**Calculated net spin moment per atom and density of states near the Fermi level of crystals of three elements**

Using RPBE in VASP, we obtain the net spin moment per atom and density of states near the Fermi level of 15 crystals of three elements. The table below lists the results. Before these calculations, the crystal structures are relaxed with PBE.

```
crystal                    net moment per atom (μB)  DOS within 0.2 eV of the Fermi level (states/eV per atom)
NaFeSn (P6_3/mmc)                             0.896                                                        1.2
LaMnO3 (cubic perovskite)                     0.730                                                        0.2
SrRuO3 (I4/mcm)                               0.391                                                        0.4
Mn4PdPt (R-3m)                                2.855                                                        0.8
Ag2Ir3Ru5 (Cmmm)                              0.190                                                        1.3
Co6WMo (P4/mmm)                               0.208                                                        0.7
LaCoO3 (R-3c)                                 0.261                                                        0.7
Mn3FeSb4 (P2/m)                               1.410                                                        0.7
Mn3FeP4 (Pm)                                  0.581                                                        0.6
LaFeO3 (cubic perovskite)                     0.629                                                        0.5
Co2PdPt (Pmmm)                                1.139                                                        1.2
Co4PdPt (R-3m)                                1.366                                                        1.1
Ni4PdPt (R-3m)                                0.360                                                        1.7
TiRuO4 (Cmmm)                                 0.242                                                        0.5
InCoCu (P3m1)                                 0.389                                                        0.9
```

Across the table, the density of states near the Fermi level gives no clear indication of the net spin moment per atom. Ni4PdPt has the highest density of states near the Fermi level in the table, 1.7 states/eV per atom, and LaMnO3 has the lowest, 0.2 states/eV per atom.